## Tabulated minimum direct gap and ionisation energy for films with (11-20) faces

Each of the 17 films with (11-20) faces in the table has been treated with HSE06@PBE in GPAW, and the minimum direct gap and ionisation energy given there are the results of these calculations. The crystal structures had been relaxed beforehand with PBE.

```
crystal           crystal structure    film  minimum direct gap (eV)  ionisation energy (eV)
Al2O3(11-20)                    R-3   4.8 Å                      5.2                    8.27
AlGaInAs3(11-20)               P3m1   6.2 Å                      1.3                    5.50
Al2CO(11-20)                  P-6m2   8.7 Å                      3.5                    5.72
CsMgCl3(11-20)             P6_3/mmc   7.5 Å                      6.0                    7.80
BaSrF4(11-20)                  R-3m   6.5 Å                      7.2                    7.97
Li2NbBiO6(11-20)                R-3   5.3 Å                      2.6                    8.00
MgCd2Te3(11-20)                P3m1   7.0 Å                      2.4                    5.87
ZnBeO2(11-20)                  P3m1   8.9 Å                      4.2                    7.43
Cs2IF(11-20)                   R-3m   4.8 Å                      4.5                    5.81
MgCdTe2(11-20)                  R3m   9.3 Å                      2.5                    6.03
KCaCO3F(11-20)                P-6m2   5.2 Å                      5.5                    6.98
AlInAsP(11-20)                  R3m   6.2 Å                      1.1                    5.66
AlSb(11-20)                wurtzite   8.8 Å                      1.9                    5.35
Sr2SO(11-20)                   R-3m   4.0 Å                      3.3                    4.98
Mg2SeS(11-20)                  P3m1  12.5 Å                      3.9                    6.98
B2PN(11-20)                     R3m   8.7 Å                      1.9                    5.28
Na3Li3Sb2(11-20)               P3m1  12.7 Å                      1.4                    4.00
```

The largest minimum direct gap in the table, 7.2 eV, belongs to BaSrF4(11-20), whereas AlInAsP(11-20) has the smallest, 1.1 eV. Where the minimum direct gap is larger, the ionisation energy is usually higher too. A comparison of Cs2IF(11-20) with Li2NbBiO6(11-20) runs the other way. With 4.5 eV against 2.6 eV, the minimum direct gap of Cs2IF(11-20) is larger, while its ionisation energy, 5.81 eV against 8.00 eV, is lower. Another departure concerns Sr2SO(11-20), whose minimum direct gap of 3.3 eV is larger than the 1.1 eV of AlInAsP(11-20). Even so, the ionisation energy of Sr2SO(11-20) (4.98 eV) is lower than that of AlInAsP(11-20) (5.66 eV). Splitting the table, one finds a mean minimum direct gap of 5.7 eV among the 3 crystals that contain fluorine and of 2.9 eV among the others.